### Results for crystals that contain palladium: calculated mean nearest-neighbour distance and formation energy

The table below lists the mean nearest-neighbour distance and formation energy of 10 crystals that contain palladium, calculated with r2SCAN in VASP 6.6.1. The mean atomic mass requires no calculation of the kind reported here, since it is fixed by the chemical formula.

```
crystal,mean nearest-neighbour distance (Å),mean atomic mass (u),formation energy (eV/atom)
TlPd3 (I4/mmm),2.83,130.91,-0.24
NiAuPd4Sn2 (Pmmm),2.79,114.85,-0.33
BaPd2As2 (P4/mmm),2.74,100.00,-0.86
Cu2PdSn (P-6m2),2.50,88.06,0.09
SrGa2Pd2 (I4/mmm),2.70,87.98,-0.75
AlAg2Pd (F-43m),2.74,87.29,-0.27
Pd3PtSi4 (Cmc2_1),2.43,78.34,-0.57
BaPdS2 (Imma),2.61,76.97,-1.24
Y3Al3NiPd2 (P-6),2.73,68.80,-0.80
Co2NiPdSi4 (P1),2.34,49.41,-0.37
```

For most pairs of crystals in the table, the one with the larger mean nearest-neighbour distance also has the higher mean atomic mass. One departure from the trend concerns Y3Al3NiPd2 and Cu2PdSn. With 2.73 Å against 2.50 Å, Y3Al3NiPd2 has the larger mean nearest-neighbour distance, but its mean atomic mass (68.80 u) is lower than that of Cu2PdSn (88.06 u). Among the crystals in the table, TlPd3 has the largest mean nearest-neighbour distance, at 2.83 Å, and Co2NiPdSi4 has the smallest mean nearest-neighbour distance, at 2.34 Å.